## Computed values of ionisation energy, band gap and energy above the bulk for sheets that contain aluminium

This table contains 10 sheets that contain aluminium together with their ionisation energy, band gap and energy above the bulk. None of the values were taken from elsewhere, since I calculated all of them with PBE+D3(BJ) in VASP.

| crystal | form | ionisation energy (eV) | band gap (eV) | energy above the bulk (J/m²) |
|---|---|---|---|---|
| AlClO | 2 layers | 7.9 | 5.85 | 0.24 |
| AlOF | 2 layers | 8.0 | 5.62 | 0.30 |
| AlCl3 | single layer | 7.9 | 5.55 | 0.18 |
| AlAgCl4 | 2 layers | 6.4 | 3.07 | 0.22 |
| Al2SeS | 2 layers | 5.8 | 1.72 | 0.28 |
| AlGaIn2Se6 | single layer | 5.4 | 1.16 | 0.29 |
| NbAlBr2N2 | single layer | 5.5 | 1.12 | 0.36 |
| Al2PCl | 2 layers | 6.0 | 0.67 | 0.15 |
| AlCuI4 | single layer | 4.7 | 0.55 | 0.26 |
| AlAuSe2 | 2 layers | 4.8 | 0.53 | 0.42 |

There is a rough trend in the table. The crystals with a larger band gap usually also have a higher ionisation energy. I noticed at least one case that does not fit. With 1.16 eV, the band gap of AlGaIn2Se6 is larger than the 0.67 eV of Al2PCl, but the ionisation energy of AlGaIn2Se6 is lower, at 5.4 eV against 6.0 eV. Of all the crystals in the table, AlOF has the highest ionisation energy (8.0 eV) and AlCuI4 the lowest (4.7 eV).